**Mean nearest-neighbour distance, minimum direct gap and surface energy of films that contain lithium**

Listed here are 10 films that contain lithium together with their mean nearest-neighbour distance, minimum direct gap and surface energy, each obtained from a PBEsol calculation in Quantum ESPRESSO.

```
crystal           crystal structure    film  mean nearest-neighbour distance (Å)  minimum direct gap (eV)  surface energy (J/m²)
LiScTe2(11-20)                  R3m   6.9 Å                                 2.68                      1.1                    0.4
LiBr(001)                 rock salt   8.1 Å                                 2.64                      5.0                    0.2
Li2S(111)              antifluorite  13.1 Å                                 2.43                      3.6                    0.4
CaLiN(010)                     Pnma   7.3 Å                                 2.06                      0.9                    1.0
RbLiF2(001)                    C2/c  11.6 Å                                 2.04                      5.2                    0.4
Li2SnN2(10-11)                P-3m1   7.5 Å                                 1.94                      0.9                    1.3
LiNbO3(0001)                    R-3  14.2 Å                                 1.92                      4.0                    0.3
Li2AlGaO4(010)                 C2/m   7.1 Å                                 1.90                      2.7                    1.9
LiTaO3(100)                    Cmcm  13.2 Å                                 1.89                      3.7                    0.2
Li2TaNbO6(11-20)                R-3   5.2 Å                                 1.87                      3.4                    1.0
```

The surface energy and the minimum direct gap largely move against each other, and a smaller minimum direct gap is found mostly among the crystals whose surface energy is higher. Not every pair follows it, however. For RbLiF2(001) the surface energy is 0.4 J/m² and for LiTaO3(100) it is 0.2 J/m², so RbLiF2(001) has the higher surface energy, but its minimum direct gap of 5.2 eV is larger than the 3.7 eV found for LiTaO3(100).